For 6 crystals of space group P-43m that contain sulfur, the lattice parameter a and longitudinal speed of sound were calculated in VASP 6.6.1 at the r2SCAN level and are listed below.

| crystal | a (Å) | longitudinal speed of sound (km/s) |
|---|---|---|
| Cd4Se3S | 6.0738 | 3.75 |
| NbAg3S4 | 6.0450 | 3.15 |
| Cd4SeS3 | 5.9465 | 4.03 |
| Mg4Se3S | 5.8662 | 5.08 |
| NbCu3S4 | 5.4837 | 4.38 |
| BeCu3S4 | 5.0907 | 5.75 |

By and large, longitudinal speed of sound decreases as lattice parameter a increases across these crystals. Against the tendency, Cd4Se3S shows a larger lattice parameter a than NbAg3S4 (6.0738 Å vs. 6.0450 Å), while its longitudinal speed of sound is higher (3.75 km/s vs. 3.15 km/s).